We consider 15 point defects in crystals that contain nitrogen. Their change in volume per atom and distance to the site's neighbours were calculated at the PBEsol level with GPAW and are listed in the table.

```
crystal,crystal structure,defect,change in volume (%),mean distance to neighbours (Å)
WMoN2,P3m1,25% Sb,4.261,2.330
Zr2HfCN2,P3m1,25% P,3.500,2.438
HfN,rock salt,"S-doped, cell of 32 atoms",3.002,2.437
ZrHfN2,P4/mmm,"25% Pb, +1% biaxial strain in the (001) plane",2.434,2.418
Al4As2PN,Cm,"Sb-doped, cell of 32 atoms",2.207,2.576
TaMoN2,P-3m1,25% C,1.520,2.196
AlN,zinc blende,12.5% Zn,1.457,1.987
NaSi2N3,Cmc2_1,25% Cd,1.441,2.600
AlBN2,P-4m2,"25% O, −1% biaxial strain in the (001) plane",1.191,1.894
Si3N4,P31c,"C-doped, cell of 28 atoms",0.986,1.816
AlBAsN,Cm,"11.1% Sn, −1.5% biaxial strain in the (10-10) plane",0.761,2.203
Ta3W3N4,P4mm,25% O,0.487,2.214
MoN,Amm2,"25% W, −3% biaxial strain in the (10-10) plane",0.332,2.126
Al2PN,P3m1,11.1% Si,-0.046,2.351
NaScI2N2,P4/mbm,12.5% S,-3.980,2.581
```

No systematic connection between the change in volume per atom and the distance to the site's neighbours is apparent in these results. The values of the distance to the site's neighbours span a range between C-doped Si3N4, at 1.816 Å, and NaSi2N3 with 25% Cd, at 2.600 Å.